Calculated formation energy, mean nearest-neighbour distance and band gap of crystals of four elements

Listed below are the formation energy, mean nearest-neighbour distance and band gap of 11 crystals of four elements, as calculated with WC in Quantum ESPRESSO 7.5. Usually, WC underestimates band gaps relative to measured ones.

| crystal | structure | formation energy (eV/atom) | mean nearest-neighbour distance (Å) | band gap (eV) |
|---|---|---|---|---|
| CaMg2AsP | P3m1 | -0.973 | 2.6824 | 1.22 |
| NaAgBrCl | R3m | -1.058 | 2.7949 | 2.08 |
| NaLiZnS2 | I-4m2 | -1.045 | 2.5425 | 1.95 |
| K2TaNbO6 | Fm-3m | -2.659 | 2.1573 | 1.80 |
| AlInBiAs | R3m | -0.088 | 2.5741 | 0.00 |
| Y2VAsO8 | I-4m2 | -2.740 | 1.8116 | 3.45 |
| AlCoCuIr | F-43m | -0.239 | 2.5174 | 0.00 |
| Na2TaNbO6 | Fm-3m | -2.606 | 2.1357 | 1.93 |
| TaRuPb2O6 | P4/mmm | -1.659 | 2.1200 | 0.00 |
| La2AlInO6 | R-3 | -2.945 | 2.0315 | 4.13 |
| Nb4TlO5F | P4/mmm | -2.191 | 2.1688 | 0.00 |

As a tendency, formation energy and mean nearest-neighbour distance rise together. Entries with a higher formation energy generally show a larger mean nearest-neighbour distance. For AlCoCuIr and NaAgBrCl the tendency is reversed: formation energy -0.239 eV/atom against -1.058 eV/atom, mean nearest-neighbour distance 2.5174 Å against 2.7949 Å, so AlCoCuIr has the higher formation energy but the smaller mean nearest-neighbour distance.